## Notes on effective electron mass and band gap in crystals that contain oxygen

Calculated effective electron mass and band gap for 7 crystals that contain oxygen (r2SCAN, VASP 6.6.1). Structures were relaxed beforehand with PBEsol.

```
crystal        structure  electron mass (mₑ)  band gap (eV)
Mg2Ga3InO8          R-3m                 0.3          3.363
Mg6ScAl2GaO12         Pm                 0.4          3.890
Na2SnO3             Cmcm                 0.4          2.523
Zn3SnO4             Imm2                 0.5          1.928
Sr3ZrHf2O9          Cmmm                 0.5          4.165
SiGeCO6               P2                 0.6          5.078
Ba2HfTiO6           P4mm                 0.7          2.900
```

The largest band gap in the table is that of SiGeCO6 (5.078 eV), the smallest that of Zn3SnO4 (1.928 eV). In this table the effective electron mass and the band gap show no clear relation.